### Calculated volume per atom, formation energy and maximum zone-centre phonon frequency without LO shift of crystals that contain copper

The following table gathers 10 crystals that contain copper, together with their volume per atom, formation energy and maximum zone-centre phonon frequency without LO shift as calculated at the PET-OMat-S level in UPET. Keep in mind that the mean atomic mass needs no calculation at all: the formula alone determines it.

| crystal | volume per atom (Å³) | formation energy (eV/atom) | mean atomic mass (u) | max. phonon at Γ, no LO shift (cm⁻¹) |
|---|---|---|---|---|
| CuPt (P4/mmm) | 13.817 | -0.13 | 129 | 220 |
| CuAg2AuSn2 (P-3m1) | 19.588 | 0.08 | 119 | 128 |
| NiCuIr (Fmm2) | 12.930 | 0.19 | 105 | 250 |
| Ni2Cu3Ag4Sn3 (P3m1) | 16.393 | 0.09 | 91 | 173 |
| InNiCuSn (F-43m) | 17.939 | 0.32 | 89 | 147 |
| InCuTeS (I2_12_12_1) | 26.173 | -0.35 | 85 | 259 |
| NiCu4 (C2/m) | 11.530 | 0.00 | 63 | 254 |
| FeCu (P4/mmm) | 11.815 | 0.09 | 60 | 289 |
| Co6Ni5Cu (P3m1) | 10.860 | 0.00 | 59 | 289 |
| TiAl8Cu3 (C222) | 16.031 | -0.05 | 38 | 387 |

If you plot the maximum zone-centre phonon frequency without LO shift against the mean atomic mass, most points follow a falling trend, so a higher mean atomic mass usually means a lower maximum zone-centre phonon frequency without LO shift. Contrary to this tendency, CuPt has a higher mean atomic mass than InNiCuSn (129 u against 89 u), while its maximum zone-centre phonon frequency without LO shift is higher (220 cm⁻¹ against 147 cm⁻¹). A mean maximum zone-centre phonon frequency without LO shift of 149 cm⁻¹ is found for the 3 crystals that contain tin, against 278 cm⁻¹ for all the others.